# Calculated electron affinity, mean nearest-neighbour distance and ionisation energy of films that contain fluorine

The table below lists the electron affinity, mean nearest-neighbour distance and ionisation energy of 12 films that contain fluorine, as calculated with PBEsol in GPAW.

```
crystal,crystal structure,film,electron affinity (eV),mean nearest-neighbour distance (Å),ionisation energy (eV)
NaAsF6(001),Fm-3m,4.0 Å,4.0,1.826,9.427
ZnF2(110),rutile,6.7 Å,5.1,1.966,8.379
CaZnF4(001),I4_1/a,5.5 Å,3.1,1.967,8.162
SrF2(111),fluorite,16.6 Å,1.2,2.485,7.754
Ge3F(111),–,"10 Å, H-capped, F at the surface",6.8,2.102,7.071
SiGe3F(010),–,"13 Å, H-capped, F at the surface",6.9,2.146,7.060
Ge4F(0001),–,"13 Å, H-capped, F at the surface",6.9,2.175,7.023
CaCdF4(11-20),R-3m,5.7 Å,2.9,2.271,6.723
Cd3Br4F2(100),I4/mmm,4.0 Å,4.7,2.374,6.390
Si4F(0001),–,"13 Å, H-capped, F at the surface",5.9,2.058,6.366
BaIF(100),P4/nmm,9.2 Å,1.5,2.878,5.220
Sr2Zn2BiAsF2(100),–,"8 Å, Bi at the surface",2.8,2.455,2.828
```

The mean nearest-neighbour distances range from 1.826 Å for NaAsF6(001) to 2.878 Å for BaIF(100). In general, the ionisation energy is lower where the mean nearest-neighbour distance is larger.

This does not hold for SrF2(111) compared with Si4F(0001). With a larger mean nearest-neighbour distance, 2.485 Å versus 2.058 Å, SrF2(111) nonetheless has a higher ionisation energy, 7.754 eV versus 6.366 eV. SrF2(111) and Sr2Zn2BiAsF2(100) have nearly the same mean nearest-neighbour distance (2.485 Å and 2.455 Å) but clearly different ionisation energies (7.754 eV and 2.828 eV).